### Crystals that contain antimony: maximum zone-centre phonon frequency without LO shift and longitudinal speed of sound

Each row gives one of 14 crystals that contain antimony. The columns hold the maximum zone-centre phonon frequency without LO shift and longitudinal speed of sound, as calculated with PET-MAD-S 1.6 in UPET.

\begin{tabular}{lrrr}
\hline
crystal & structure & max. phonon at Γ, no LO shift (cm⁻¹) & longitudinal speed of sound (km/s) \\
\hline
Cd2Sb2O7 & C2/m & 856.4 & 4.8 \\
Ga2In2SbN3 & Pm & 661.1 & 4.8 \\
In4SbP2N & Cm & 494.4 & 4.4 \\
Al6Sb3As2P & Cm & 389.3 & 5.2 \\
MgSiSbAs & I2\_12\_12\_1 & 362.2 & 4.7 \\
Zr10AlGaSb6 & P-31m & 348.0 & 4.9 \\
Ga4SbAsP2 & Pmm2 & 338.9 & 5.0 \\
AlInSbAs & R3m & 315.4 & 4.2 \\
GaIn3Sb2As2 & Cm & 235.9 & 3.8 \\
GaIn3Sb2As2 & Pmm2 & 229.5 & 3.8 \\
GaIn2Sb2As & Pm & 218.6 & 3.8 \\
In7Sb6As & R3m & 210.2 & 3.6 \\
Cu4SbAs & P4mm & 209.1 & 4.0 \\
In3Ag3BiSb & Pm & 165.5 & 2.8 \\
\hline
\end{tabular}

Of all entries, Cd2Sb2O7 shows the highest maximum zone-centre phonon frequency without LO shift (856.4 cm⁻¹). The lowest maximum zone-centre phonon frequency without LO shift belongs to In3Ag3BiSb (165.5 cm⁻¹). In this table, the maximum zone-centre phonon frequency without LO shift tends to be higher where the longitudinal speed of sound is higher.

Ga4SbAsP2 and In4SbP2N do not fit the tendency. The longitudinal speed of sound is 5.0 km/s for Ga4SbAsP2 and 4.4 km/s for In4SbP2N. The maximum zone-centre phonon frequency without LO shift is 338.9 cm⁻¹ for Ga4SbAsP2 and 494.4 cm⁻¹ for In4SbP2N, so the maximum zone-centre phonon frequency without LO shift of Ga4SbAsP2 is lower. Split the table into the 9 crystals that contain arsenic and the rest. The mean maximum zone-centre phonon frequency without LO shift is 278.8 cm⁻¹ for the first group and 505.1 cm⁻¹ for the second.